For 11 point defects in crystals that contain tellurium, the defect formation energy and maximum gap near the Fermi level were calculated with PBEsol, using VASP, and the results are collected in the following table.

| crystal | crystal structure | defect | defect formation energy (eV) | max. gap near the Fermi level (eV) |
|---|---|---|---|---|
| Mg6TeSe3S2 | P3m1 | Se vacancy (site 3 of 3), cell of 47 atoms | 4.0 | 1.375 |
| MnZnTe2 | R3m | Te vacancy (next to 3 Mn and 1 Zn), cell of 27 atoms | 3.1 | 0.304 |
| ZnTe | I-4m2 | Zn vacancy, +1.5% biaxial strain in the (001) plane, cell of 31 atoms | 2.3 | 1.149 |
| PbBi2Te4 | – | Bi vacancy, sheet, cell of 27 atoms | 2.2 | 0.909 |
| CdHgTeSe | Pmm2 | Se vacancy, cell of 31 atoms | 2.1 | 0.584 |
| Al4TeSeS2 | – | Te vacancy, sheet, cell of 31 atoms | 1.8 | 1.347 |
| BiSbTe3 | – | Te vacancy (next to 2 Bi and 1 Sb), sheet, cell of 19 atoms | 1.3 | 0.369 |
| BiSb3Te5Se | – | Bi-on-Te antisite (site 3 of 5), sheet, cell of 20 atoms | 1.3 | 0.524 |
| BiSb3Te6 | – | Sb-on-Te antisite (site 2 of 6), sheet, cell of 20 atoms | 0.9 | 0.603 |
| Pb6Te2Se3S | P3m1 | S-on-Se antisite (site 1 of 3), cell of 48 atoms | 0.0 | 0.317 |
| Al7Te10 | R32 | Li interstitial, cell of 35 atoms | -0.7 | 1.462 |

The maximum gap near the Fermi level and the defect formation energy show no discernible correlation here. The maximum gap near the Fermi level ranges from 0.304 eV for the Te vacancy in MnZnTe2 to 1.462 eV for the Li interstitial in Al7Te10. All defects are taken to be neutral. Their energies are given for atoms exchanged with the pure elements.